### A table of band gaps for crystals of space group I-4

Below are 12 crystals of space group I-4 with their band gaps, calculated with PBE0 using the unnamed code. The crystal structures were relaxed beforehand with PBEsol. The mean atomic mass comes straight from the formula, not from the calculations.

| crystal | mean atomic mass (u) | band gap (eV) |
|---|---|---|
| HfTiGe2O8 | 41.6 | 5.133 |
| VAlSe4 | 65.6 | 1.799 |
| Zr2HfTiO8 | 44.7 | 5.885 |
| BaSrZrTiO6 | 46.0 | 4.815 |
| TiZnCu2S4 | 46.1 | 2.526 |
| GaInCu2Se4 | 78.4 | 1.694 |
| ZrHf2SiO8 | 50.4 | 6.718 |
| ScSbO4 | 38.5 | 6.117 |
| ScAsO4 | 30.6 | 7.160 |
| ZrHfTiGeO8 | 43.2 | 5.698 |
| ScPO4 | 23.3 | 7.488 |
| VGaSe4 | 72.8 | 1.382 |

By band gap, ScPO4 comes out on top with 7.488 eV and VGaSe4 at the bottom with 1.382 eV. Ordering the crystals by rising band gap puts them roughly in order of falling mean atomic mass. Compare ZrHf2SiO8 and HfTiGe2O8. The band gap is 6.718 eV for ZrHf2SiO8 and 5.133 eV for HfTiGe2O8, so ZrHf2SiO8 has the larger band gap. Still, its mean atomic mass of 50.4 u is higher than the 41.6 u of HfTiGe2O8.